Calculated volume per atom and density of crystals of space group C2/m that contain oxygen

Calculations with MACE-MPA-0+D3(BJ) in MACE 0.3.16 gave the volume per atom and density shown below for 10 crystals of space group C2/m that contain oxygen. Unlike the other columns, the mean atomic mass is fixed by the formula alone.

```
crystal    mean atomic mass (u)  volume per atom (Å³)  density (g/cm³)
P2TeO8                    28.87                12.694             3.78
MgZnO2                    30.42                 9.641             5.24
Hg6Si2O7                  91.45                17.284             8.79
Mg5Zn2O7                  26.02                 9.507             4.54
Ce3TiO8                   49.68                12.343             6.68
Ba2LaTaO6                 69.05                16.313             7.03
LaCO                      55.64                17.211             5.37
NbVO5                     31.98                13.525             3.93
TaNbO5                    50.55                14.187             5.92
ScInCu2O4                 43.86                13.412             5.43
```

The mean atomic mass and the density tend to rise together. Where the mean atomic mass is higher, the density is mostly higher. The tendency does not hold for LaCO and Ce3TiO8. Although LaCO has the higher mean atomic mass, 55.64 u against 49.68 u, its density of 5.37 g/cm³ is lower than the 6.68 g/cm³ of Ce3TiO8.

Although the atoms of LaCO are heavier than those of Ce3TiO8, LaCO has the lower density. Its volume per atom is 17.211 Å³, against 12.343 Å³ for Ce3TiO8. Since density is mean atomic mass divided by volume per atom, this volume difference accounts for the result. The density is highest for Hg6Si2O7, at 8.79 g/cm³, and lowest for P2TeO8, at 3.78 g/cm³.